## Crystals of space group Cmcm that contain oxygen: mean nearest-neighbour distance and density

Using PET-OMat-S in UPET, we calculated the mean nearest-neighbour distance and density of 15 crystals of space group Cmcm that contain oxygen, and the results are listed below. For mean atomic mass, the formula is all that is needed, so this column is not a calculated property.

<table>
<tr><th>crystal</th><th>mean nearest-neighbour distance (Å)</th><th>mean atomic mass (u)</th><th>density (g/cm³)</th></tr>
<tr><td>Gd3RuO7</td><td>2.10</td><td>62.26</td><td>7.7</td></tr>
<tr><td>BaCoSO</td><td>2.31</td><td>61.08</td><td>5.0</td></tr>
<tr><td>MgHf2O5</td><td>2.02</td><td>57.66</td><td>7.1</td></tr>
<tr><td>La3NbO7</td><td>2.18</td><td>56.51</td><td>6.1</td></tr>
<tr><td>Y3TaO7</td><td>2.10</td><td>50.88</td><td>6.3</td></tr>
<tr><td>BiPO4</td><td>1.69</td><td>50.66</td><td>6.1</td></tr>
<tr><td>SrLaNiO4</td><td>2.12</td><td>49.89</td><td>6.2</td></tr>
<tr><td>WMoO6</td><td>1.84</td><td>46.97</td><td>5.4</td></tr>
<tr><td>Na2WO4</td><td>1.97</td><td>41.97</td><td>4.3</td></tr>
<tr><td>CaNi2O4</td><td>1.99</td><td>31.64</td><td>5.1</td></tr>
<tr><td>Na2MoO4</td><td>1.94</td><td>29.42</td><td>3.1</td></tr>
<tr><td>ZrAl2O5</td><td>1.90</td><td>28.15</td><td>4.1</td></tr>
<tr><td>Ti3O5</td><td>1.94</td><td>27.95</td><td>3.9</td></tr>
<tr><td>FePO4</td><td>1.61</td><td>25.14</td><td>3.7</td></tr>
<tr><td>Na2CrO4</td><td>1.86</td><td>23.14</td><td>2.7</td></tr>
</table>

The table spans mean nearest-neighbour distance values from 1.61 Å for FePO4 up to 2.31 Å for BaCoSO. There is a general tendency for the mean nearest-neighbour distance to be larger in crystals whose mean atomic mass is higher. Counterexample: BiPO4, mean atomic mass 50.66 u, mean nearest-neighbour distance 1.69 Å, against Na2MoO4, mean atomic mass 29.42 u, mean nearest-neighbour distance 1.94 Å. The mean atomic mass is higher for BiPO4, the mean nearest-neighbour distance smaller. The mean atomic mass of BiPO4 is 50.66 u, almost the same as the 49.89 u of SrLaNiO4. Their mean nearest-neighbour distance values are clearly apart, though, at 1.69 Å and 2.12 Å. In the series Na2CrO4 1.86 Å, Na2MoO4 1.94 Å, Na2WO4 1.97 Å, only one element changes, moving down its group, and the mean nearest-neighbour distance rises at every step.